## Mean nearest-neighbour distance and density of crystals of space group Cm

For 9 crystals of space group Cm, mean nearest-neighbour distance and density were computed using PET-MAD-S 1.6 in UPET, and the results are collected below. The column for mean atomic mass is taken from the formula of each crystal.

```
crystal       mean nearest-neighbour distance (Å)  density (g/cm³)  mean atomic mass (u)
BaSr3Pb4                                    3.329              6.7                153.62
Ga2InSb2As                                  2.568              5.5                 95.45
BaSr2CdSiGe4                                2.789              5.3                 82.62
Ge5Sn                                       2.497              5.3                 80.31
Ga4Te2Se3S                                  2.416              4.7                 80.31
InBSbN                                      1.774              5.5                 65.35
AlSbP2                                      2.409              3.5                 52.67
YAl3N4                                      1.931              3.8                 28.23
ScAl2N3                                     1.919              3.4                 23.49
```

A higher mean atomic mass tends to come with a higher density in this set. Not every pair fits. BaSr2CdSiGe4 has 82.62 u for the mean atomic mass and InBSbN has 65.35 u, but the density of BaSr2CdSiGe4 (5.3 g/cm³) is lower than that of InBSbN (5.5 g/cm³). Density is mean atomic mass over volume per atom. For BaSr2CdSiGe4 the atoms are heavier, but the volume per atom is 26.0 Å³ against 19.8 Å³ for InBSbN. This larger volume makes BaSr2CdSiGe4 the less dense crystal.